The values of band gap and formation energy in this table are calculated, not measured. They come from r2SCAN+rVV10 runs in VASP for 13 crystals of space group P4/mmm that contain oxygen. The mean atomic mass is not a calculated result. It follows from the formula.

| crystal | mean atomic mass (u) | band gap (eV) | formation energy (eV/atom) |
|---|---|---|---|
| SrZr2PbO6 | 57.3 | 3.560 | −3.2089 |
| ZrTiPb2O6 | 64.9 | 2.019 | −2.6969 |
| MgScNO | 24.8 | 1.255 | −2.6064 |
| NaLaSn2O6 | 49.5 | 2.505 | −2.4585 |
| NaSn2BiO6 | 56.5 | 2.632 | −1.7363 |
| BaSrZr2O6 | 50.3 | 3.792 | −3.6868 |
| LuMgNO | 57.3 | 1.272 | −2.4862 |
| NaYSn2O6 | 44.5 | 2.503 | −2.3648 |
| TiSnPb2O6 | 67.7 | 2.166 | −2.1776 |
| YMgNO | 35.8 | 1.517 | −2.4109 |
| HfTiPb2O6 | 73.7 | 1.976 | −2.7622 |
| Ba2TiPbO6 | 62.6 | 1.176 | −2.7565 |
| ZnCdO2 | 52.4 | 0.000 | −1.1972 |

No clear link between formation energy and band gap appears here. BaSrZr2O6 has the largest band gap in the table, at 3.792 eV. ZnCdO2 has the smallest, at 0.000 eV.

Some of these crystals exist only on paper. The calculations do not tell which of them can be made.